# Table of change in volume per atom and distance to the site's neighbours for magnesium-doped crystals

The table lists the change in volume per atom and distance to the site's neighbours of 13 magnesium-doped crystals, calculated with MACE-MPA-0 in MACE.

```
crystal	crystal structure	defect	change in volume (%)	mean distance to neighbours (Å)
GaN	wurtzite	Mg-doped, cell of 36 atoms	0.702	2.0633
HfTi3Si8	C222	Mg-doped, cell of 24 atoms	1.393	2.8118
Ti3Al	P6_3/mmc	Mg-doped, −2.25% biaxial strain in the (0001) plane, cell of 24 atoms	0.282	2.8452
AlN	wurtzite	Mg-doped, cell of 36 atoms	0.558	2.0461
Mn2Al	I4/mmm	Mg-doped, cell of 27 atoms	3.333	2.5582
LiFeAs	P4/nmm	Mg-doped, cell of 24 atoms	1.245	2.7677
LiGa2Pt	Heusler	Mg-doped, cell of 32 atoms	0.424	2.7335
AlBN2	P3m1	Mg-doped, cell of 36 atoms	1.170	1.9258
Si5Sn	P3m1	Mg-doped, cell of 24 atoms	2.566	2.6093
Al5InN6	P3m1	Mg-doped, cell of 48 atoms	-1.189	2.0404
ThInNi	P-62m	Mg-doped, cell of 27 atoms	-0.227	3.1072
GaAlP2	Pmc2_1	Mg-doped, cell of 32 atoms	1.360	2.5087
ScNi2	cubic Laves	Mg-doped, cell of 24 atoms	-0.398	2.8804
```

The largest distance to the site's neighbours is found for Mg-doped ThInNi and the smallest for Mg-doped AlBN2, with 3.1072 Å and 1.9258 Å. The change in volume per atom does not follow the distance to the site's neighbours in any clear way here.

A near match in distance to the site's neighbours (2.0633 Å for Mg-doped GaN, 2.0404 Å for Mg-doped Al5InN6) comes with a clear gap in change in volume per atom (0.702 % against −1.189 %). For the 4 crystals that contain nitrogen, the mean distance to the site's neighbours comes to 2.0189 Å. For the others it comes to 2.7580 Å.